## Calculated entropy at 298 K, mean nearest-neighbour distance and linear thermal expansion coefficient at 300 K of crystals of two elements

Using PET-OMAD-S as implemented in UPET 0.3.1, the entropy at 298 K, mean nearest-neighbour distance and linear thermal expansion coefficient at 300 K were calculated for 18 crystals of two elements. The results are shown below.

```
crystal    structure  entropy at 298 K (J/(K·mol of atoms))  mean nearest-neighbour distance (Å)  linear thermal expansion at 300 K (×10⁻⁶/K)
GeC      zinc blende                                   14.6                                 1.98                                         3.66
RuB2            Fddd                                   13.0                                 2.01                                         3.95
NiCu            R-3m                                   28.7                                 2.47                                        12.86
RuSi       CsCl type                                   25.0                                 2.52                                         9.69
CuRu          P4/mmm                                   34.0                                 2.53                                         7.90
Ti3Pt          Pm-3n                                   30.6                                 2.56                                         9.27
MgSe     zinc blende                                   34.7                                 2.57                                         5.96
VW             Fd-3m                                   29.7                                 2.65                                         5.82
RhIr3     Cu3Au type                                   33.3                                 2.70                                         6.80
ScNi       CsCl type                                   34.4                                 2.70                                        13.03
TiIr3     Cu3Au type                                   33.0                                 2.71                                         7.78
TaAs2         I4/mmm                                   36.9                                 2.74                                        11.88
CaSe        P6_3/mmc                                   36.4                                 2.87                                        12.95
ZrTe         WC type                                   34.6                                 2.90                                         9.06
LuAu2         I4/mmm                                   48.9                                 2.94                                        15.08
LiTl       CsCl type                                   41.5                                 2.96                                        36.84
LuIn3     Cu3Au type                                   48.5                                 3.20                                        15.55
Na5Mg          P-62m                                   44.5                                 3.52                                        47.06
```

The largest mean nearest-neighbour distance in the table is that of Na5Mg, at 3.52 Å. At the other end stands GeC, with 1.98 Å. If we order the crystals by entropy at 298 K, the mean nearest-neighbour distance mostly increases along the list as well.

A case that runs against it is MgSe, whose entropy at 298 K of 34.7 J/(K·mol of atoms) exceeds the 33.0 J/(K·mol of atoms) of TiIr3, while its mean nearest-neighbour distance of 2.57 Å is smaller than the value for TiIr3, 2.71 Å. We see the same departure from the trend for CuRu and VW. Although CuRu has a higher entropy at 298 K than VW (34.0 J/(K·mol of atoms) versus 29.7 J/(K·mol of atoms)), its mean nearest-neighbour distance (2.53 Å) is smaller than that of VW (2.65 Å).